**Calculated band gaps of crystals of space group P2_1/c**

The table lists band gaps for 9 crystals of space group P2_1/c, calculated with PBE in Quantum ESPRESSO. Structure relaxation precedes these calculations and uses PBEsol. The atomic mass column needs no calculation. Each value derives from the formula.

| crystal | mean atomic mass (u) | band gap (eV) |
|---|---|---|
| TaMoO4 | 57 | 0.00 |
| TaNbO4 | 56 | 0.00 |
| PdSeS | 72 | 0.00 |
| TaIrO4 | 73 | 0.27 |
| Cd3TeO6 | 56 | 0.72 |
| SiGeO4 | 27 | 3.06 |
| SnSe2O6 | 41 | 3.27 |
| YScAl2O6 | 28 | 3.36 |
| ZrO2 | 41 | 3.66 |

A higher mean atomic mass mostly comes with a smaller band gap. Exceptions exist, among them ZrO2 and SiGeO4. The mean atomic mass of ZrO2 is higher (41 u versus 27 u), while its band gap is larger (3.66 eV versus 3.06 eV). Another case: TaIrO4 shows a higher mean atomic mass than TaMoO4 does (73 u and 57 u), and still its band gap, at 0.27 eV, is larger than the 0.00 eV of TaMoO4.